Using SIESTA 5.4.2 with WC, electron affinity, ionisation energy and minimum direct gap were calculated for 12 films that contain sulfur. The table gives the results. All calculations start from structures relaxed with PBEsol.

```
crystal             crystal structure                     film  electron affinity (eV)  ionisation energy (eV)  minimum direct gap (eV)
Zr3S2O4(001)                        –    8 Å, S at the surface                   5.194                     6.6                    1.587
MgCdSeS(11-20)                    R3m                    8.3 Å                   3.843                     6.2                    2.367
ZrHgS3(11-20)                    R-3c                   13.2 Å                   5.165                     6.1                    0.941
ZnCd2SeS2(100)                   Imm2                    4.1 Å                   3.483                     6.0                    2.504
ZnCd3Se3S(010)                     Cm                    6.2 Å                   3.828                     6.0                    2.123
CdHgTeS(11-20)                   P3m1                    4.4 Å                   3.196                     5.5                    2.294
AgAuS(100)                       Cmcm                    8.9 Å                   4.263                     5.4                    1.129
K3Ag2Bi5S10(11-20)                  –  10 Å, Ag at the surface                   4.534                     5.3                    0.831
K3Na2Bi5S10(11-20)                  –  10 Å, Na at the surface                   3.609                     4.7                    1.079
PbS(001)                    rock salt                   17.7 Å                   3.390                     4.4                    0.962
Rb2K3Bi5S10(11-20)                  –  10 Å, Rb at the surface                   2.792                     4.0                    1.202
La2SO2(11-20)                   P-3m1                    8.0 Å                   1.460                     3.9                    2.645
```

- In general, electron affinity and ionisation energy go up together here, with a few departures.
- Compare K3Ag2Bi5S10(11-20) with ZnCd2SeS2(100). The electron affinity of K3Ag2Bi5S10(11-20) is 4.534 eV, that of ZnCd2SeS2(100) 3.483 eV, and yet the ionisation energy of K3Ag2Bi5S10(11-20) (5.3 eV) is lower than that of ZnCd2SeS2(100) (6.0 eV).
- Here too the tendency breaks down. With 3.609 eV, K3Na2Bi5S10(11-20) has a larger electron affinity than CdHgTeS(11-20) (3.196 eV). Its ionisation energy of 4.7 eV is nonetheless lower than the 5.5 eV found for CdHgTeS(11-20).
- Averaged over the 3 crystals that contain selenium, the ionisation energy is 6.1 eV, against 5.1 eV for the rest.
- Of all entries, Zr3S2O4(001) has the highest ionisation energy (6.6 eV) and La2SO2(11-20) the lowest (3.9 eV).